### Calculated maximum shift of a host atom, outward shift of the neighbours and defect formation energy of point defects in crystals that contain titanium

The entries in the table are the maximum shift of a host atom, outward shift of the neighbours and defect formation energy of 14 point defects in crystals that contain titanium, computed with SevenNet-l3i5 in SevenNet 0.13.0.

| crystal | crystal structure | defect | max. shift of a host atom (Å) | mean outward shift of neighbours (Å) | defect formation energy (eV) |
|---|---|---|---|---|---|
| TiSiN2O | Cc | Ti vacancy, cell of 39 atoms | 0.80 | 0.270 | 11.71 |
| SrTiO3 | Amm2 | Sr vacancy, cell of 39 atoms | 0.13 | 0.082 | 8.20 |
| Sr3Ti2O7 | I4/mmm | O vacancy (site 3 of 3), cell of 23 atoms | 0.17 | 0.173 | 5.86 |
| La2Ti2O7 | Cmc2_1 | O vacancy (site 3 of 7), cell of 43 atoms | 0.51 | 0.078 | 5.10 |
| BaSr2Ti3O9 | P-3m1 | O vacancy (site 2 of 2), cell of 29 atoms | 0.19 | 0.191 | 4.91 |
| TiCd2SnO6 | R3 | Cd vacancy (site 1 of 2), cell of 39 atoms | 0.20 | 0.096 | 3.96 |
| Hf2TiNb3N6 | P3m1 | N vacancy (site 5 of 6), cell of 47 atoms | 0.11 | 0.032 | 2.92 |
| Ti2AlC | P6_3/mmc | C vacancy, cell of 31 atoms | 0.07 | 0.065 | 2.67 |
| HfTiSiGe | Pm | Ti-on-Ge antisite (next to 4 Hf, 2 Si and 3 Ti), cell of 32 atoms | 0.08 | 0.016 | 1.69 |
| TiCo2 | cubic Laves | Ti-on-Co antisite, cell of 24 atoms | 0.09 | -0.010 | 1.07 |
| LiTi2O4 | spinel | Li-on-Ti antisite, cell of 28 atoms | 0.17 | 0.117 | 0.68 |
| HfTiN2 | P4/mmm | Hf-on-Ti antisite, +2% biaxial strain in the (001) plane, cell of 32 atoms | 0.03 | 0.015 | -0.16 |
| HfTiO4 | Pc | Hf-on-Ti antisite, cell of 24 atoms | 0.14 | 0.091 | -1.32 |
| TiCrC2 | R-3m | Ti-on-Cr antisite, cell of 28 atoms | 0.07 | 0.042 | -1.70 |

The outward shift of the neighbours ranges from -0.010 Å for the Ti-on-Co antisite in TiCo2 to 0.270 Å for the Ti vacancy in TiSiN2O. As a rule, though not always, a crystal with a larger outward shift of the neighbours also has a larger maximum shift of a host atom.

The O vacancy in Sr3Ti2O7 and the O vacancy in La2Ti2O7 go against this trend. The O vacancy in Sr3Ti2O7 has the larger outward shift of the neighbours of the two (0.173 Å against 0.078 Å), yet its maximum shift of a host atom, 0.17 Å, is smaller than that of the O vacancy in La2Ti2O7, 0.51 Å. The mean outward shift of the neighbours is 0.137 Å for the 8 crystals that contain oxygen and 0.027 Å for all other crystals in the table. We treat the defects as neutral and give their energies for the exchange of atoms with the pure elements.